The table lists 11 crystals of four elements with their mean nearest-neighbour distance and minimum direct gap, calculated with PBE in GPAW 26.7.0.

```
crystal,mean nearest-neighbour distance (Å),minimum direct gap (eV)
MoGeH2O6 (R-3),1.5491,1.717
ScTaSi2O8 (I-4m2),1.7203,3.815
HfSi2SnO8 (I-4m2),1.7313,2.663
LaAl2BiO6 (P-3m1),1.9829,2.506
BaTi2PbO6 (Pmm2),2.0248,2.626
BaZrO2F2 (R3m),2.2223,4.199
NaLi2CuS2 (P-6m2),2.5880,0.490
Mg2ZnAsP (P3m1),2.5893,0.966
Al2GaSb2As (I-4m2),2.6020,0.369
RbLiCu2Te2 (P-3m1),2.8450,0.708
Ba2NaLiBi2 (P-62m),3.3525,0.432
```

Crystals with a larger minimum direct gap mostly have a smaller mean nearest-neighbour distance. For BaZrO2F2 and MoGeH2O6, the minimum direct gap is 4.199 eV and 1.717 eV, and the mean nearest-neighbour distance is 2.2223 Å and 1.5491 Å. Here the crystal with the larger minimum direct gap has the larger mean nearest-neighbour distance, against the tendency. The mean nearest-neighbour distance ranges from 1.5491 Å for MoGeH2O6 to 3.3525 Å for Ba2NaLiBi2.